### Results for crystals that contain molybdenum: densities of states near the Fermi level

For 12 crystals that contain molybdenum, I calculated the densities of states near the Fermi level with r2SCAN in VASP, and the results are in the table below. All structures had been relaxed beforehand with PBEsol. Unlike the other columns, the mean atomic mass is simply worked out from the formula.

\begin{tabular}{lrr}
\hline
crystal & mean atomic mass (u) & DOS within 0.2 eV of the Fermi level (states/eV per atom) \\
\hline
VMoN2 (P4/mmm) & 43.7 & 0.741 \\
MoSi2 (I4/mmm) & 50.7 & 0.072 \\
AlCu2Mo (F-43m) & 62.5 & 0.492 \\
Mn3MoGe4 (R3) & 68.9 & 0.519 \\
Co3Mo3SiGe2 (P-6) & 70.9 & 1.111 \\
Mo2As2O (R-3m) & 71.5 & 0.634 \\
Ta3MoO6 (R3) & 73.5 & 0.518 \\
Co4WMo (F-43m) & 85.9 & 1.002 \\
WMoN (I4\_1md) & 97.9 & 0.601 \\
TaCo2Mo (Pmmm) & 98.7 & 0.833 \\
TaNbMo2 (C2/m) & 116.4 & 0.635 \\
CrMoBiSb3 (Pm) & 120.4 & 0.343 \\
\hline
\end{tabular}

Between the mean atomic mass and the density of states near the Fermi level there is no clear connection in these results. Take Co3Mo3SiGe2 and Mo2As2O. Their mean atomic mass is almost equal (70.9 u against 71.5 u), while their density of states near the Fermi level differs clearly (1.111 states/eV per atom against 0.634 states/eV per atom). Co3Mo3SiGe2 has the highest density of states near the Fermi level in the table, at 1.111 states/eV per atom, and MoSi2 the lowest, at 0.072 states/eV per atom. On average, the density of states near the Fermi level is 0.982 states/eV per atom for the 3 crystals that contain cobalt and 0.506 states/eV per atom for the others.